**Density and lattice parameter a of crystals of space group P-43m that contain phosphorus**

The table below lists the density and lattice parameter a of 9 crystals of space group P-43m that contain phosphorus, as calculated with PET-MAD-S 1.6+D3(BJ) in UPET 0.3.1. The mean atomic mass is taken from the chemical formula and does not depend on the calculations.

```
crystal	density (g/cm³)	a (Å)	mean atomic mass (u)
Al4Sb3P	3.933	5.97	63.02
GaIn3P4	4.671	5.76	67.26
Al4As3P	3.433	5.60	45.46
Ga3InP4	4.378	5.54	55.99
Al4AsP3	2.753	5.50	34.47
Al3GaP4	2.825	5.44	34.32
AlGa3P4	3.733	5.43	45.01
B4Sb3P	5.703	5.04	54.94
B4SbP3	4.144	4.69	32.24
```

Across the table, crystals with a higher mean atomic mass mostly have a larger lattice parameter a as well, although the link is not strict. A counterexample appears with B4Sb3P and Al4AsP3: with 54.94 u against 34.47 u, B4Sb3P has the higher mean atomic mass, and still its lattice parameter a is smaller, at 5.04 Å compared with 5.50 Å. Looking at the lattice parameter a column, Al4Sb3P stands at the top with 5.97 Å, whereas B4SbP3, at 4.69 Å, has the smallest lattice parameter a of the table. Averaged over the 5 crystals that contain aluminium, the lattice parameter a is 5.59 Å. For the rest of the table the mean is 5.26 Å.